Here we summarize PET-OMAD-S calculations in UPET 0.3.1 of the change in volume per atom and distance to the site's neighbours for 15 point defects in crystals that contain molybdenum.

```
crystal	crystal structure	defect	change in volume (%)	mean distance to neighbours (Å)
Ta2WMo2	I4mm	25% Pb	3.1	2.87
HfTiMo2Si4	Pmm2	6.25% Ge	0.4	2.85
WMoN2	P6_3/mmc	12.5% Sb	2.2	2.32
W4MoN5	Amm2	25% Zr	3.2	2.27
Mo	bcc	Li-doped, cell of 32 atoms	-0.7	2.72
WMo5	P2/m	16.7% Ta	0.3	2.74
TaMoC2	P-6m2	N-doped, cell of 48 atoms	-0.2	2.22
MoSi	P2_13	12.5% Ga	0.9	2.80
VMoN2	P-3m1	C-doped, cell of 36 atoms	0.3	2.10
TaAl5CuMo	P4/mmm	Sn-doped, cell of 32 atoms	1.3	2.84
WMo3	Cmmm	16.7% Ta	1.6	2.75
Ta2Mo2CN3	P3m1	12.5% Bi	3.6	2.38
Li2HfMoO6	R3	Nb-doped, cell of 40 atoms	1.2	1.99
MoC	NiAs type	Sn-doped, cell of 36 atoms	1.5	2.29
MoN	P6_3mc	O-doped, cell of 32 atoms	0.2	2.22
```

We see no clear trend linking the distance to the site's neighbours to the change in volume per atom in this set.